Table of outward shift of the neighbours, defect formation energy and maximum shift of a host atom for point defects in crystals that contain oxygen

Here we look at 11 point defects in crystals that contain oxygen. Their outward shift of the neighbours, defect formation energy and maximum shift of a host atom were calculated in MACE with MACE-MPA-0, and the table below shows the results.

| crystal | crystal structure | defect | mean outward shift of neighbours (Å) | defect formation energy (eV) | max. shift of a host atom (Å) |
|---|---|---|---|---|---|
| MgZnH4O4 | – | O vacancy (3-fold site), sheet, cell of 19 atoms | −1.1 | 4.273 | 1.1 |
| Ca2GeO4 | P2_1/c | O vacancy (site 4 of 4), cell of 27 atoms | −0.4 | 3.809 | 0.4 |
| ScTaSi2O8 | I-4m2 | O vacancy (site 1 of 2), cell of 35 atoms | −0.1 | 5.649 | 0.2 |
| TiSiO4 | F-43m | Si vacancy, cell of 23 atoms | −0.1 | 15.849 | 0.1 |
| Mg3ZnO4 | R-3m | Mg-on-Zn antisite, cell of 32 atoms | 0.0 | −2.846 | 0.0 |
| Ti5Ge3O | P6_3/mcm | O vacancy, cell of 35 atoms | 0.1 | 4.666 | 0.1 |
| La3AlO | Pm-3m | Al vacancy, cell of 39 atoms | 0.1 | 2.241 | 0.1 |
| ZrHfTi2O8 | P2 | Hf-on-Ti antisite (site 1 of 2), cell of 24 atoms | 0.1 | −1.139 | 0.1 |
| MgAl2O4 | spinel | Al vacancy, cell of 27 atoms | 0.2 | 12.411 | 0.2 |
| Ir2Pb2O7 | Fd-3m | Ir vacancy, cell of 43 atoms | 0.3 | 3.442 | 0.3 |
| La2TiZnO6 | R-3 | La vacancy, cell of 29 atoms | 0.3 | 11.372 | 0.3 |

For this set of crystals, the outward shift of the neighbours neither rises nor falls in any recognisable way with the maximum shift of a host atom.

All defects here are neutral, and their energies refer to atoms exchanged with the pure elements.